On the electron affinity, ionisation energy and mean nearest-neighbour distance of films with (11-20) faces

The electron affinity, ionisation energy and mean nearest-neighbour distance of 11 films with (11-20) faces were calculated with PBEsol by means of VASP. The values are reported in the table below.

```
crystal            crystal structure   film  electron affinity (eV)  ionisation energy (eV)  mean nearest-neighbour distance (Å)
AlIn2Sb2N(11-20)                P3m1  6.2 Å                     4.6                     4.8                               2.3529
LiSbTe2(11-20)                  R-3m  8.5 Å                     4.1                     4.7                               2.7797
Ga2InSb2As(11-20)               P3m1  8.6 Å                     4.0                     4.7                               2.5872
VInC2(11-20)                     R3m  8.5 Å                     4.0                     4.1                               1.9216
Cd4HgTe5(11-20)                  R3m  6.9 Å                     3.9                     5.2                               2.7712
Ga3SbP2(11-20)                  P3m1  4.0 Å                     3.8                     5.3                               2.3452
ScAl2InN4(11-20)                P3m1  6.6 Å                     3.4                     4.9                               1.8940
MgSe(11-20)                 wurtzite  6.3 Å                     3.3                     6.1                               2.5177
KSn2AsBr2(11-20)               P-6m2  4.2 Å                     3.3                     4.5                               2.8584
ScAlN2(11-20)                   R-3m  9.1 Å                     3.0                     3.8                               1.9929
Sr2SO(11-20)                    R-3m  5.9 Å                     2.3                     3.9                               2.5606
```

Of all entries, the mean nearest-neighbour distance of KSn2AsBr2(11-20) is the largest, with 2.8584 Å. The mean nearest-neighbour distance of ScAl2InN4(11-20) is the smallest, with 1.8940 Å. No clear relation between the mean nearest-neighbour distance and the electron affinity can be discerned in this table. The comparison of Ga2InSb2As(11-20) with Sr2SO(11-20) is instructive. With a mean nearest-neighbour distance of 2.5872 Å and 2.5606 Å, respectively, the two are almost alike in this respect, but their electron affinities of 4.0 eV and 2.3 eV are clearly distinct.